### Results for crystals of space group I-4m2: lattice thermal conductivity at 300 K and Young's modulus

The following table gives the lattice thermal conductivity at 300 K and Young's modulus for 9 crystals of space group I-4m2. The values are results of PBEsol calculations run in the unnamed plane-wave code.

| crystal | lattice thermal conductivity at 300 K (W/(m K)) | Young's modulus (GPa) |
|---|---|---|
| Ga3In2N5 | 74.7 | 202.65 |
| AlGa2In2As5 | 15.4 | 87.28 |
| AlGa2In2P5 | 32.5 | 105.24 |
| Ga3In5Sb8 | 9.1 | 56.88 |
| AlGa2In2Sb5 | 10.8 | 64.83 |
| Mg2Zn2CdTe5 | 5.4 | 41.98 |
| GaIn2Sb3 | 9.5 | 58.74 |
| GaIn2Bi3 | 3.0 | 39.76 |
| In2CuAsTe2 | 8.9 | 58.56 |

Ordering the crystals by lattice thermal conductivity at 300 K shows that the Young's modulus mostly follows. Those with a higher lattice thermal conductivity at 300 K usually have a higher Young's modulus. Against this tendency, Ga3In5Sb8 has a higher lattice thermal conductivity at 300 K than In2CuAsTe2 (9.1 W/(m K) and 8.9 W/(m K)) but a lower Young's modulus (56.88 GPa and 58.56 GPa). The highest lattice thermal conductivity at 300 K in the table belongs to Ga3In2N5 (74.7 W/(m K)), whereas the lowest lattice thermal conductivity at 300 K is found for GaIn2Bi3 (3.0 W/(m K)). The series AlGa2In2P5 32.5 W/(m K), AlGa2In2As5 15.4 W/(m K), AlGa2In2Sb5 10.8 W/(m K) replaces one element by successive members further down the same group. The lattice thermal conductivity at 300 K decreases with every step.